**Computed mean nearest-neighbour distance and shear modulus for crystals that contain gallium**

The following table gives calculated values of mean nearest-neighbour distance and shear modulus for 11 crystals that contain gallium. The calculations were carried out in SevenNet 0.13.0 at the SevenNet-0 level.

| crystal | structure | mean nearest-neighbour distance (Å) | shear modulus (GPa) |
|---|---|---|---|
| AlGaIn6N8 | Cm | 2.053 | 57 |
| YZnGaO4 | R3m | 2.010 | 51 |
| Ga4InSb2P3 | Cm | 2.459 | 20 |
| Ga2Cu2Se3S | I4/mmm | 2.592 | 38 |
| AlGa2As3 | C222_1 | 2.481 | 29 |
| GaN | rock salt | 2.139 | 98 |
| LuGaIn2 | P4/mmm | 3.170 | 11 |
| AlGa3Cd4As4S4 | R3m | 2.439 | 17 |
| GaIn4Sb3As2 | Cm | 2.690 | 14 |
| Al2Ga5As6P | R3m | 2.461 | 29 |
| AlGa4P2N3 | Cm | 2.046 | 33 |

The shear modulus of GaN, 98 GPa, is the highest in the set, whereas that of LuGaIn2, 11 GPa, is the lowest. As a rule, though not without exceptions, the crystals with a larger mean nearest-neighbour distance are those with a lower shear modulus. Not all crystals follow the trend, as Ga2Cu2Se3S and AlGa3Cd4As4S4 show. The mean nearest-neighbour distance is larger for Ga2Cu2Se3S (2.592 Å versus 2.439 Å), but the shear modulus of Ga2Cu2Se3S, 38 GPa, is higher than that of AlGa3Cd4As4S4, 17 GPa. The 3 crystals that contain nitrogen have a mean shear modulus of 63 GPa, while the remaining crystals average 26 GPa.